The table gives the volume per atom, formation energy and band gap calculated for 19 crystals of four elements. The calculations were performed with VASP at the r2SCAN+D3(BJ) level. The mean atomic mass was obtained from the formula and not from the calculations.

```json
[
  {"crystal": "K2SrH2Br2", "structure": "P4/mmm", "volume per atom (Å³)": 31.78, "formation energy (eV/atom)": -1.357, "mean atomic mass (u)": 46.8, "band gap (eV)": 3.40},
  {"crystal": "Mg2SiPbP4", "structure": "I-4", "volume per atom (Å³)": 23.12, "formation energy (eV/atom)": -0.358, "mean atomic mass (u)": 51.0, "band gap (eV)": 1.12},
  {"crystal": "Rb2CdCl2F2", "structure": "P4/mmm", "volume per atom (Å³)": 26.36, "formation energy (eV/atom)": -2.364, "mean atomic mass (u)": 56.0, "band gap (eV)": 4.08},
  {"crystal": "ScTaP2Cl2", "structure": "P-6m2", "volume per atom (Å³)": 19.25, "formation energy (eV/atom)": -0.515, "mean atomic mass (u)": 59.8, "band gap (eV)": 0.00},
  {"crystal": "NbReMo2S8", "structure": "Pmm2", "volume per atom (Å³)": 17.90, "formation energy (eV/atom)": -0.968, "mean atomic mass (u)": 60.6, "band gap (eV)": 0.00},
  {"crystal": "CsAg2PS4", "structure": "I-42m", "volume per atom (Å³)": 23.82, "formation energy (eV/atom)": -0.620, "mean atomic mass (u)": 63.5, "band gap (eV)": 1.65},
  {"crystal": "Ga3InSe3S", "structure": "P3m1", "volume per atom (Å³)": 24.90, "formation energy (eV/atom)": -0.675, "mean atomic mass (u)": 74.1, "band gap (eV)": 1.12},
  {"crystal": "Ta2WMoS8", "structure": "Pmm2", "volume per atom (Å³)": 18.69, "formation energy (eV/atom)": -1.122, "mean atomic mass (u)": 74.8, "band gap (eV)": 0.00},
  {"crystal": "Si2Sb2Te3S3", "structure": "P1", "volume per atom (Å³)": 28.21, "formation energy (eV/atom)": -0.298, "mean atomic mass (u)": 77.9, "band gap (eV)": 0.93},
  {"crystal": "Ga4Te2SeS", "structure": "P3m1", "volume per atom (Å³)": 26.54, "formation energy (eV/atom)": -0.527, "mean atomic mass (u)": 80.6, "band gap (eV)": 0.63},
  {"crystal": "BaHg2SnO5", "structure": "P3m1", "volume per atom (Å³)": 14.42, "formation energy (eV/atom)": -1.054, "mean atomic mass (u)": 81.9, "band gap (eV)": 0.00},
  {"crystal": "Sb8TeSe5S6", "structure": "Pm", "volume per atom (Å³)": 26.52, "formation energy (eV/atom)": -0.308, "mean atomic mass (u)": 84.4, "band gap (eV)": 0.90},
  {"crystal": "Re2W2SeS7", "structure": "Pm", "volume per atom (Å³)": 18.11, "formation energy (eV/atom)": -0.656, "mean atomic mass (u)": 87.0, "band gap (eV)": 0.00},
  {"crystal": "Hf2Sn2Se5S3", "structure": "Pm", "volume per atom (Å³)": 24.83, "formation energy (eV/atom)": -1.025, "mean atomic mass (u)": 90.5, "band gap (eV)": 0.00},
  {"crystal": "Al3Tl3TeSe5", "structure": "Cm", "volume per atom (Å³)": 28.78, "formation energy (eV/atom)": -0.545, "mean atomic mass (u)": 101.4, "band gap (eV)": 1.15},
  {"crystal": "W4TeSe4S3", "structure": "P3m1", "volume per atom (Å³)": 20.08, "formation energy (eV/atom)": -0.651, "mean atomic mass (u)": 106.3, "band gap (eV)": 0.60},
  {"crystal": "CsPbBr2Cl", "structure": "P4/mmm", "volume per atom (Å³)": 39.46, "formation energy (eV/atom)": -1.690, "mean atomic mass (u)": 107.1, "band gap (eV)": 2.03},
  {"crystal": "In2Bi2Te3S3", "structure": "Pm", "volume per atom (Å³)": 28.92, "formation energy (eV/atom)": -0.435, "mean atomic mass (u)": 112.7, "band gap (eV)": 0.71},
  {"crystal": "GaAuTeSe", "structure": "R3m", "volume per atom (Å³)": 25.32, "formation energy (eV/atom)": -0.133, "mean atomic mass (u)": 118.3, "band gap (eV)": 0.00}
]
```

A similar volume per atom does not imply a similar band gap, as shown by Rb2CdCl2F2 (26.36 Å³, 4.08 eV) and Sb8TeSe5S6 (26.52 Å³, 0.90 eV). Crystals with a larger volume per atom tend to have a larger band gap as well. An exception is found for Ga4Te2SeS and CsAg2PS4. The volume per atom of Ga4Te2SeS is larger (26.54 Å³ against 23.82 Å³), yet its band gap is smaller (0.63 eV against 1.65 eV).